The following table contains 11 crystals that contain sulfur. For each, the bulk modulus and Young's modulus were computed with PET-MAD-S 1.6 in UPET. Whether all of these crystals can actually be prepared is not determined by the calculations, and several of them exist only on paper.

| crystal | bulk modulus (GPa) | Young's modulus (GPa) |
|---|---|---|
| ZnSnSeS (P4/mmm) | 63.74 | 76 |
| Na2LiBi3S6 (P2/m) | 62.60 | 86 |
| Mg2SnPb2S5 (R3m) | 61.88 | 86 |
| Zn3Cd2Se2S3 (R3m) | 61.46 | 62 |
| InCd2AgS4 (Pmn2_1) | 57.50 | 38 |
| GeSnS2 (R-3m) | 56.47 | 83 |
| Cd5TeS4 (R3m) | 54.57 | 42 |
| ZnHg3Se2S2 (Pm) | 53.25 | 44 |
| Hg4SeS3 (Pmm2) | 51.74 | 35 |
| ZnPbS2 (R3m) | 43.55 | 50 |
| SiSn3Se7S (P1) | 17.39 | 27 |

Crystals with a higher Young's modulus tend to have a higher bulk modulus as well, although the relation is not strict. The tendency does not hold for ZnPbS2 and InCd2AgS4: with 50 GPa the Young's modulus of ZnPbS2 is higher than the 38 GPa of InCd2AgS4, while the bulk modulus of ZnPbS2, 43.55 GPa, is lower than that of InCd2AgS4, 57.50 GPa. The tendency likewise fails for Mg2SnPb2S5 relative to ZnSnSeS. With values of 86 GPa and 76 GPa, the Young's modulus of Mg2SnPb2S5 is higher, whereas its bulk modulus (61.88 GPa) is lower than that of ZnSnSeS (63.74 GPa). No crystal in the table exceeds the bulk modulus of ZnSnSeS, which is 63.74 GPa, and none falls below that of SiSn3Se7S, which is 17.39 GPa.